For 18 chromium-doped crystals, the distance to the site's neighbours, change in volume per atom and density of states near the Fermi level were calculated with r2SCAN. The calculations were run in VASP 6.6.1, and the results are collected in the table.

| crystal | crystal structure | defect | mean distance to neighbours (Å) | change in volume (%) | DOS within 0.4 eV of the Fermi level (states/eV per atom) |
|---|---|---|---|---|---|
| Ba2CoWO6 | Fm-3m | Cr-doped, cell of 40 atoms | 2.04 | -0.3 | 0.19 |
| WMo2C3 | P-6m2 | Cr-doped, cell of 24 atoms | 2.15 | -1.5 | 0.21 |
| ReB2 | P6_3/mmc | Cr-doped, cell of 24 atoms | 2.21 | -1.4 | 0.25 |
| WB2 | P6_3/mmc | Cr-doped, cell of 48 atoms | 2.29 | -0.8 | 0.27 |
| VB2 | P6/mmm | Cr-doped, cell of 24 atoms | 2.28 | -0.5 | 0.38 |
| MoN | P6_3mc | Cr-doped, cell of 32 atoms | 2.12 | -1.0 | 0.38 |
| IrO2 | P4_2/mnm | Cr-doped, cell of 24 atoms | 1.96 | -1.1 | 0.40 |
| TiVSi4 | P2_1/m | Cr-doped, cell of 24 atoms | 2.57 | -1.0 | 0.42 |
| MnRu2Sb | Heusler | Cr-doped, cell of 32 atoms | 2.65 | 0.0 | 0.47 |
| Ti2MoSi2 | P4/mbm | Cr-doped, cell of 30 atoms | 2.51 | -0.8 | 0.47 |
| MoB2 | P6/mmm | Cr-doped, cell of 24 atoms | 2.38 | -0.8 | 0.48 |
| WMo2 | CdI2 type | Cr-doped, cell of 27 atoms | 2.70 | -1.0 | 0.58 |
| Ni3S4 | Fd-3m | Cr-doped, cell of 28 atoms | 2.13 | 0.6 | 0.59 |
| AlRu | CsCl type | Cr-doped, cell of 32 atoms | 2.54 | -0.4 | 0.70 |
| MnGaCo2 | Heusler | Cr-doped, cell of 32 atoms | 2.44 | 0.0 | 0.81 |
| Ir | fcc | Cr-doped, cell of 27 atoms | 2.67 | -0.7 | 0.83 |
| Ni | fcc | Cr-doped, cell of 27 atoms | 2.47 | 1.0 | 1.20 |
| Ta | bcc | Cr-doped, cell of 32 atoms | 2.76 | -1.1 | 1.22 |

Of all crystals in the table, Cr-doped IrO2 has the smallest distance to the site's neighbours (1.96 Å) and Cr-doped Ta the largest (2.76 Å). In general, the density of states near the Fermi level is higher where the distance to the site's neighbours is larger. This does not hold for every pair. Cr-doped TiVSi4 has a larger distance to the site's neighbours than Cr-doped Ni3S4 (2.57 Å against 2.13 Å), but a lower density of states near the Fermi level (0.42 states/eV per atom against 0.59 states/eV per atom).